Table of heat capacity at 300 K, shear modulus and Poisson's ratio for crystals with the Heusler structure

For 10 crystals with the Heusler structure I calculated the heat capacity at 300 K, shear modulus and Poisson's ratio with PET-OMAD-S in UPET. The results are in the table that follows.

| crystal | isobaric heat capacity at 300 K (J/(K·mol of atoms)) | shear modulus (GPa) | Poisson's ratio |
|---|---|---|---|
| BeAlNi2 | 21.64 | 39 | 0.3915 |
| Al2NiRu | 22.32 | 90 | 0.2888 |
| NbAlRu2 | 22.77 | 126 | 0.2686 |
| Al2CuRh | 23.56 | 45 | 0.3673 |
| LiCu2Ge | 23.77 | 37 | 0.3319 |
| ScAlCu2 | 23.82 | 45 | 0.3152 |
| TiGaNi2 | 24.13 | 50 | 0.3650 |
| LiIn2Pd | 24.36 | 26 | 0.3511 |
| ScGaCu2 | 24.50 | 35 | 0.3535 |
| Y2ZnHg | 24.92 | 29 | 0.3079 |

In general, a higher heat capacity at 300 K goes with a lower shear modulus in this set, with some exceptions. Not every crystal fits. Compared with BeAlNi2, TiGaNi2 has a higher heat capacity at 300 K (24.13 J/(K·mol of atoms) versus 21.64 J/(K·mol of atoms)) but a higher shear modulus (50 GPa versus 39 GPa). Crystals that contain aluminium (5 of them) average 22.82 J/(K·mol of atoms) in heat capacity at 300 K, while the remaining ones average 24.34 J/(K·mol of atoms).